## The minimum direct gap, ionisation energy and electron affinity of films that contain nitrogen from calculation

The table below gives the minimum direct gap, ionisation energy and electron affinity for 14 films that contain nitrogen, all of them calculated with revPBE in SIESTA 5.4.2. Before these calculations, I had relaxed all structures with PBEsol.

```
crystal          crystal structure                    film  minimum direct gap (eV)  ionisation energy (eV)  electron affinity (eV)
YSc2AlN4(010)                   Cm                   6.3 Å                     1.81                     3.2                     1.6
Sc3AlIn2N6(100)               C2/m                   9.5 Å                     0.52                     3.6                     3.1
Mg2SiSnN4(100)                 I-4                  11.8 Å                     0.23                     4.9                     4.6
Na2LiN3O6(010)                Imm2                  15.4 Å                     2.31                     4.8                     2.6
ScAlN2(010)                   C2/m                   4.5 Å                     0.46                     3.4                     3.0
ScN(110)                 rock salt                   9.5 Å                     0.80                     2.8                     2.4
GaAlN2(11-20)                 P3m1                   6.3 Å                     2.41                     5.7                     3.2
B2PN(11-20)                   P3m1                   8.6 Å                     0.98                     4.5                     3.7
ScAlInN3(11-20)               P3m1                   7.8 Å                     0.39                     3.7                     3.3
BN(110)                          –   8 Å, B at the surface                     3.07                     6.5                     4.0
ScInN2(110)                 P4/mmm                   4.6 Å                     0.64                     3.6                     3.4
YScInN3(001)                     –  10 Å, Y at the surface                     0.70                     2.3                     1.6
Hf2SN2(11-20)             P6_3/mmc                   7.1 Å                     1.88                     5.9                     4.0
NaLiAsPN4(100)                 I-4                   4.9 Å                     2.65                     4.1                     1.6
```

Crystals with a higher ionisation energy tend to have a larger electron affinity as well, although the trend is not strict. An exception is Na2LiN3O6(010): its ionisation energy of 4.8 eV is higher than that of ScInN2(110) (3.6 eV), but its electron affinity is smaller, 2.6 eV compared with 3.4 eV.